**Computed values of density of states near the Fermi level, bulk modulus, elastic constant C44 and elastic constant C11 for crystals of three elements**

In the table that follows, 13 crystals of three elements are listed together with their density of states near the Fermi level, bulk modulus, elastic constant C44 and elastic constant C11, as calculated with PBEsol in the unnamed plane-wave code.

| crystal | DOS within 0.2 eV of the Fermi level (states/eV per atom) | bulk modulus (GPa) | C44 (GPa) | C11 (GPa) |
|---|---|---|---|---|
| Nb2W2C3 (I4/mmm) | 0.505 | 305.91 | 135.91 | 692 |
| TiAlN2 (P4/mmm) | 0.246 | 274.40 | 194.04 | 579 |
| Ta2AlRu3 (P4/mmm) | 0.783 | 254.34 | 106.32 | 326 |
| Hf4CN2 (I-4m2) | 0.565 | 229.25 | 120.45 | 371 |
| CoNiPd (P3m1) | 1.196 | 217.01 | 84.45 | 371 |
| TiMoC (I4_1md) | 0.680 | 209.90 | 98.65 | 458 |
| TiCo2Si2 (I4/mmm) | 0.539 | 195.99 | 89.54 | 298 |
| TiTaCu2 (Heusler) | 1.153 | 175.94 | 59.42 | 188 |
| TiAlRu (I4mm) | 0.988 | 174.96 | 96.13 | 281 |
| Al3CoAg (P3m1) | 0.265 | 125.48 | 73.18 | 218 |
| Cd3SeS2 (P-3m1) | 0.168 | 79.51 | 39.48 | 124 |
| Mg3GaN (Pm-3m) | 0.295 | 76.97 | 65.40 | 134 |
| LiNbF3 (P6_3/mmc) | 1.228 | 52.26 | 1.61 | 56 |

Within this set of crystals, the density of states near the Fermi level shows no evident dependence on the elastic constant C44. The mean density of states near the Fermi level is 0.369 states/eV per atom among the 3 crystals that contain nitrogen and 0.751 states/eV per atom among the remaining ones. The highest density of states near the Fermi level in the table is found for LiNbF3 (1.228 states/eV per atom), and the lowest density of states near the Fermi level for Cd3SeS2 (0.168 states/eV per atom).